The table holds calculated surface energy and mean nearest-neighbour distance for 6 films with (001) faces that contain phosphorus. All runs used PBE in the unnamed plane-wave code.

```
crystal     crystal structure    film  surface energy (J/m²)  mean nearest-neighbour distance (Å)
NbPS(001)                Immm  18.0 Å                   1.17                               2.4688
WP(001)                  Pnma   6.3 Å                   2.17                               2.4585
NbCrP(001)               Pnma   3.7 Å                   2.36                               2.4031
AgP2(001)              P2_1/c  18.1 Å                   0.91                               2.2901
CoWP(001)                Pnma  10.1 Å                   2.40                               2.2588
CoP2(001)              P2_1/c  10.2 Å                   1.22                               2.1735
```

The largest mean nearest-neighbour distance in the table belongs to NbPS(001), at 2.4688 Å, and the smallest to CoP2(001), at 2.1735 Å. In this table, the mean nearest-neighbour distance and the surface energy show no clear relation. The mean nearest-neighbour distance hardly differs between NbPS(001) (2.4688 Å) and WP(001) (2.4585 Å), while the surface energy does, at 1.17 J/m² against 2.17 J/m².